Calculated electron affinity, ionisation energy and minimum direct gap of films with (100) faces

The following table gives electron affinity, ionisation energy and minimum direct gap for 9 films with (100) faces. Each value is a calculated one. The method is MS2, and the program is VASP 6.6.1. All structures were first relaxed with PBEsol. The calculations here used those structures.

```
crystal	crystal structure	film	electron affinity (eV)	ionisation energy (eV)	minimum direct gap (eV)
GePbSeS(100)	Pmn2_1	8.0 Å	3.7	4.781	1.1
KLiZnS2(100)	I-4m2	3.9 Å	1.9	4.918	3.0
TeSe(100)	C2	16.7 Å	4.9	5.207	0.6
Al3In2As5(100)	Imm2	8.3 Å	4.1	5.458	1.4
AlGa4AsP4(100)	Imm2	5.8 Å	5.0	5.502	0.8
In2SeS(100)	Pmn2_1	8.1 Å	4.4	5.552	1.4
HfO2(100)	P4_2/nmc	7.1 Å	1.9	5.976	4.1
TaNO(100)	C2/m	18.6 Å	4.6	6.928	2.4
ZrO2(100)	–	8 Å, O at the surface	3.5	7.442	3.9
```

In this table, the minimum direct gap of HfO2(100) is the largest, at 4.1 eV. That of TeSe(100) is the smallest, at 0.6 eV. There is an inverse trend between the minimum direct gap and the electron affinity. Crystals with a larger minimum direct gap mostly show a smaller electron affinity. TaNO(100) and GePbSeS(100) break the pattern. The minimum direct gap is 2.4 eV for TaNO(100) and 1.1 eV for GePbSeS(100). The electron affinity is 4.6 eV for TaNO(100) and 3.7 eV for GePbSeS(100), so that of TaNO(100) is larger. We can split the table in two. The 3 crystals that contain oxygen average 3.5 eV in minimum direct gap. The others average 1.4 eV.